Calculated defect formation energy and maximum gap near the Fermi level for sodium vacancies

Here we turn to 16 sodium vacancies. Their defect formation energy and maximum gap near the Fermi level, as calculated with r2SCAN in VASP, are listed in the table that follows.

```json
[
  {"crystal": "Na2Ti3Cl8", "crystal structure": "R3m", "defect": "Na vacancy (site 1 of 2), cell of 25 atoms", "defect formation energy (eV)": 1.5, "max. gap near the Fermi level (eV)": 0.4},
  {"crystal": "NaCdP", "crystal structure": "P6_3mc", "defect": "Na vacancy, cell of 23 atoms", "defect formation energy (eV)": 2.0, "max. gap near the Fermi level (eV)": 0.6},
  {"crystal": "Na3P", "crystal structure": "P6_3/mmc", "defect": "Na vacancy (9-fold site), cell of 23 atoms", "defect formation energy (eV)": 1.0, "max. gap near the Fermi level (eV)": 0.9},
  {"crystal": "Na4HgP2", "crystal structure": "R-3m", "defect": "Na vacancy (10-fold site), cell of 27 atoms", "defect formation energy (eV)": 2.0, "max. gap near the Fermi level (eV)": 1.2},
  {"crystal": "NaNO2", "crystal structure": "Imm2", "defect": "Na vacancy, cell of 31 atoms", "defect formation energy (eV)": 4.6, "max. gap near the Fermi level (eV)": 1.5},
  {"crystal": "NaSbO2", "crystal structure": "C2/c", "defect": "Na vacancy, cell of 31 atoms", "defect formation energy (eV)": 3.5, "max. gap near the Fermi level (eV)": 1.8},
  {"crystal": "Na6AsPS8", "crystal structure": "P-4", "defect": "Na vacancy (site 3 of 4), cell of 31 atoms", "defect formation energy (eV)": 3.3, "max. gap near the Fermi level (eV)": 2.2},
  {"crystal": "Na2O", "crystal structure": "antifluorite", "defect": "Na vacancy, cell of 47 atoms", "defect formation energy (eV)": 0.6, "max. gap near the Fermi level (eV)": 2.6},
  {"crystal": "Na3ClO", "crystal structure": "Pm-3m", "defect": "Na vacancy, cell of 34 atoms", "defect formation energy (eV)": 2.8, "max. gap near the Fermi level (eV)": 2.7},
  {"crystal": "NaHS", "crystal structure": "P2_1/m", "defect": "Na vacancy, cell of 35 atoms", "defect formation energy (eV)": 3.7, "max. gap near the Fermi level (eV)": 4.1},
  {"crystal": "Na3InP2O8", "crystal structure": "C2/m", "defect": "Na vacancy (6-fold site), cell of 41 atoms", "defect formation energy (eV)": 5.3, "max. gap near the Fermi level (eV)": 4.3},
  {"crystal": "NaLiTa2O6", "crystal structure": "R3", "defect": "Na vacancy, cell of 39 atoms", "defect formation energy (eV)": 5.7, "max. gap near the Fermi level (eV)": 4.9},
  {"crystal": "NaCNO", "crystal structure": "R3m", "defect": "Na vacancy, cell of 51 atoms", "defect formation energy (eV)": 5.2, "max. gap near the Fermi level (eV)": 5.1},
  {"crystal": "Na3BrCl2", "crystal structure": "I4/mmm", "defect": "Na vacancy (next to 4 Br and 2 Cl), cell of 29 atoms", "defect formation energy (eV)": 5.0, "max. gap near the Fermi level (eV)": 5.5},
  {"crystal": "KNaCl2", "crystal structure": "P4/mmm", "defect": "Na vacancy, cell of 31 atoms", "defect formation energy (eV)": 5.1, "max. gap near the Fermi level (eV)": 5.7},
  {"crystal": "Na2SO4", "crystal structure": "Fddd", "defect": "Na vacancy, cell of 41 atoms", "defect formation energy (eV)": 5.2, "max. gap near the Fermi level (eV)": 6.0}
]
```

The table suggests that the maximum gap near the Fermi level generally follows the defect formation energy: crystals whose defect formation energy is higher mostly have a maximum gap near the Fermi level that is larger too. The Na vacancy in NaNO2 is one case that doesn't fit. Its defect formation energy of 4.6 eV is higher than the 2.8 eV of the Na vacancy in Na3ClO. Its maximum gap near the Fermi level of 1.5 eV is smaller than the 2.7 eV of the Na vacancy in Na3ClO.

We see the same kind of departure in the Na vacancy in NaCdP and the Na vacancy in Na2O. Of the two, the Na vacancy in NaCdP has the higher defect formation energy, with 2.0 eV against 0.6 eV for the Na vacancy in Na2O, and yet the maximum gap near the Fermi level of the Na vacancy in NaCdP, 0.6 eV, is smaller than that of the Na vacancy in Na2O, 2.6 eV. The 5 crystals that contain phosphorus have a mean maximum gap near the Fermi level of 1.8 eV, while the remaining ones average 3.7 eV. Here the defects are neutral, and any atoms added or removed are exchanged with the pure elements when computing their energies.